This table holds calculated mean nearest-neighbour distance, ionisation energy and electron affinity for 6 films with (100) faces. The calculations used PBEsol and were run in the unnamed code.

| crystal | crystal structure | film | mean nearest-neighbour distance (Å) | ionisation energy (eV) | electron affinity (eV) |
|---|---|---|---|---|---|
| SrCu2O3(100) | Cmmm | 3.9 Å | 1.93 | 4.5 | 4.5 |
| PbSbS2Br(100) | C2/m | 20.5 Å | 2.67 | 5.0 | 4.3 |
| GaInS2(100) | Pmn2_1 | 3.8 Å | 2.39 | 5.7 | 4.5 |
| MgZn4O5(100) | I-4 | 7.2 Å | 1.91 | 6.0 | 4.7 |
| GeO2(100) | rutile | 11.1 Å | 1.86 | 8.3 | 6.3 |
| SnSiO4(100) | I-4 | 7.9 Å | 1.68 | 8.4 | 5.4 |

- In this set, SnSiO4(100) has the highest ionisation energy and SrCu2O3(100) the lowest ionisation energy, with values of 8.4 eV and 4.5 eV.
- Crystals with a larger electron affinity mostly have a higher ionisation energy as well.
- An exception to this is SrCu2O3(100). Its electron affinity (4.5 eV) is larger than that of PbSbS2Br(100) (4.3 eV), yet its ionisation energy (4.5 eV) is lower than the 5.0 eV of PbSbS2Br(100).